We calculated the quasiparticle mass enhancement, Sommerfeld coefficient and maximum instantaneous d-shell moment for 7 crystals with the rutile structure with PBEsol+DMFT in w2dynamics, and the results are listed below. The crystal structures themselves come from an earlier relaxation with r2SCAN, a separate method. The calculations assume a paramagnet at 600 K. Unlike the other columns, the mean atomic mass is not calculated from the crystal structure but from the formula alone.

```
crystal	mean atomic mass (u)	mass enhancement	Sommerfeld coefficient γ (mJ/(K²·mol of atoms))	max. instantaneous moment of a d shell (μB)
MoS2	53.4	1.206	1.7	1.80
RuSe2	86.3	1.107	1.1	1.47
TiSe2	68.6	1.109	0.2	1.50
RuS2	55.1	1.081	1.0	1.47
CoGe2	68.1	1.256	1.4	1.35
VS2	38.4	1.410	3.1	1.85
NbO2	41.6	1.168	1.4	1.44
```

The largest quasiparticle mass enhancement belongs to VS2 (1.410), and the smallest to RuS2 (1.081). As a general tendency, the Sommerfeld coefficient is larger where the quasiparticle mass enhancement is larger. TiSe2 and RuSe2 go against this. With 1.109, TiSe2 has the larger quasiparticle mass enhancement (for RuSe2 it is 1.107), but the Sommerfeld coefficient of TiSe2, 0.2 mJ/(K²·mol of atoms), is smaller than that of RuSe2, 1.1 mJ/(K²·mol of atoms).